**Computed minimum direct gaps of selected crystals that contain indium**

Calculations with HSE06 in PySCF were carried out for 13 crystals that contain indium, and the resulting minimum direct gaps are collected below. The crystal structures had been relaxed beforehand with PBEsol. Mean atomic masses are given for reference and were obtained from the formulae, not from the calculations.

\begin{tabular}{lrrr}
\hline
crystal & structure & minimum direct gap (eV) & mean atomic mass (u) \\
\hline
In4SbAsP2 & P-4m2 & 0.420 & 89.7 \\
Al2GaInN4 & P-42m & 3.063 & 36.8 \\
LiInS2 & P3m1 & 1.547 & 46.5 \\
AlGaIn2P4 & Pm & 1.930 & 56.3 \\
AlIn2N3 & P3m1 & 1.295 & 49.8 \\
Ga3InP4 & P-4m2 & 2.124 & 56.0 \\
LiInTe2 & P3m1 & 0.525 & 94.2 \\
AlGaInSb3 & P3m1 & 0.435 & 96.1 \\
AlIn2As3 & P3m1 & 0.869 & 80.2 \\
Al2In2As3P & Pmm2 & 1.624 & 67.4 \\
AlIn2Sb3 & P3m1 & 0.765 & 103.7 \\
AlIn2SbP2 & Imm2 & 0.955 & 73.4 \\
AlIn2P3 & P3m1 & 1.980 & 58.3 \\
\hline
\end{tabular}

On the whole, the mean atomic mass is lower where the minimum direct gap is larger, although the tendency is not strict. One departure from this is found for AlIn2Sb3 compared with In4SbAsP2. The minimum direct gap is larger for AlIn2Sb3 (0.765 eV against 0.420 eV), but the mean atomic mass is higher (103.7 u against 89.7 u). No steady trend in the minimum direct gap is seen when one element is replaced by the next in its group: AlIn2N3 1.295 eV, AlIn2P3 1.980 eV, AlIn2As3 0.869 eV, AlIn2Sb3 0.765 eV.